This entry gives density and volume per atom for 12 crystals that contain indium. The values come from PET-MAD-S 1.6 calculations in UPET 0.3.1. Unlike the other columns, the mean atomic mass is derived from the formula.

```
crystal       structure  density (g/cm³)  volume per atom (Å³)  mean atomic mass (u)
Na5InS4          P2_1/m            2.566                23.167                  35.8
GaInC3N6            R3c            3.672                12.524                  27.7
In2H2ClF3          Fmmm            3.754                17.919                  40.5
Al5In2As5P2         R3m            4.011                23.687                  57.2
InF3               P321            4.044                17.637                  43.0
ScAl4InN6          P3m1            4.095                11.887                  29.3
InCl               Cmcm            4.273                29.199                  75.1
Ga3In3Sb2As4         Cm            5.497                27.613                  91.4
In4SbAs3           Pmm2            5.588                29.930                 100.7
AlIn3Sb3N           R3m            5.695                27.360                  93.8
AlInTe2            R-3m            5.762                28.604                  99.3
ScInBN3            P3m1            5.959                 9.874                  35.4
```

A larger volume per atom mostly goes with a higher mean atomic mass in this table. Compare Na5InS4 with InF3. Na5InS4 has the larger volume per atom (23.167 Å³ against 17.637 Å³), but its mean atomic mass is lower (35.8 u against 43.0 u).